**Basal-plane Drude plasma energy and volume per atom of crystals that contain silver**

For 12 crystals that contain silver, the basal-plane Drude plasma energy and volume per atom were calculated with PBEsol, using the unnamed plane-wave code. The results are given in the following table.

```
crystal	structure	basal-plane Drude plasma energy (eV)	volume per atom (Å³)
Cu2AgRh	P4/mmm	5.9	13.171
AlCu2Ag	P-3m1	7.4	13.718
AgRu3	P4/mmm	7.7	14.177
CuAgSi	P6_3/mmc	6.2	14.306
TiCuAg2	P3m1	5.6	15.373
AgMo	P4/nmm	5.4	16.201
TiAg	I4_1/amd	3.8	16.593
ScAg2	I4/mmm	4.5	18.004
Sc2GaAg	P4/mmm	4.2	18.886
In2Ag	P4/mmm	7.6	22.301
In3Ag	P-3m1	8.9	23.006
In5Ag	P4/mmm	9.4	23.653
```

Among these crystals the basal-plane Drude plasma energy is highest for In5Ag (9.4 eV) and lowest for TiAg (3.8 eV). No clear connection between the volume per atom and the basal-plane Drude plasma energy is apparent in these data. The mean basal-plane Drude plasma energy is 8.6 eV among the 3 crystals that contain indium and 5.6 eV among the remainder.